### Calculated Poisson's ratio, effective hole mass and elastic constant C11: crystals of space group I-4

The table below collects the Poisson's ratio, effective hole mass and elastic constant C11 for 14 crystals of space group I-4, computed with PBEsol in the unnamed code.

```
crystal     Poisson's ratio  hole mass (mₑ)  C11 (GPa)
AlCu2BSe4              0.31           0.395      117.9
MgZnCd2Te4             0.34           0.220       54.2
MgZnSiGeP4             0.29           0.324      117.5
Li2GaInS4              0.31           0.638       56.8
Cd2SiGeN4              0.30           1.052      264.2
ZnCdSi2As4             0.27           0.154      107.2
AlAgSiS4               0.30           1.334       62.3
CaCdSn2P4              0.37           0.272       77.2
HfSi4C5                0.28           1.239      318.9
HfZnCu2Se4             0.39           0.639       85.0
Al4SeC2S               0.26           0.433      169.3
CsSb4F13               0.32           8.142       27.9
Zn2SiSnP4              0.26           0.223      124.2
Ba2SiGeN4              0.32           1.042      245.0
```

If we look down the effective hole mass column, CsSb4F13 has the largest effective hole mass, 8.142 mₑ, while ZnCdSi2As4 has the smallest effective hole mass, 0.154 mₑ. Knowing the effective hole mass of one of these crystals wouldn't let us guess its Poisson's ratio with any confidence.